### Films that contain boron: density of states near the Fermi level and work function

In the following table I have gathered the density of states near the Fermi level and work function of 11 films that contain boron, which were obtained from HSE06 calculations carried out in the unnamed plane-wave code. All calculations were done on structures that had previously been relaxed with PBEsol.

| crystal | crystal structure | film | DOS within 0.2 eV of the Fermi level (states/eV per atom) | work function (eV) |
|---|---|---|---|---|
| HfB2(10-11) | – | 15 Å, Hf at the surface | 0.1 | 4.31 |
| VB2(10-11) | – | 8 Å, V at the surface | 0.2 | 4.47 |
| Cr3B2(101) | P4/mbm | 7.6 Å | 0.4 | 4.22 |
| Ti2Al3B10(10-11) | – | 10 Å, Ti at the surface | 0.2 | 4.33 |
| TiVB4(10-11) | – | 8 Å, Ti at the surface | 0.2 | 4.35 |
| Mg3Al2B10(10-11) | – | 11 Å, Al at the surface | 0.2 | 4.34 |
| HfVB4(10-11) | – | 8 Å, Hf at the surface | 0.2 | 3.69 |
| Hf5Ti2B14(10-11) | – | 15 Å, Ti at the surface | 0.2 | 4.71 |
| Zr2Hf5B14(10-11) | – | 15 Å, Zr at the surface | 0.1 | 4.09 |
| Mn2Al3B10(10-11) | – | 10 Å, Mn at the surface | 0.1 | 4.32 |
| TaVB4(10-11) | – | 8 Å, Ta at the surface | 0.2 | 4.27 |

Comparing the work function with the density of states near the Fermi level, no clear relation between the two can be seen for these crystals. The two ends of the range of work function are Hf5Ti2B14(10-11), with the largest work function of 4.71 eV, and HfVB4(10-11), with the smallest work function of 3.69 eV.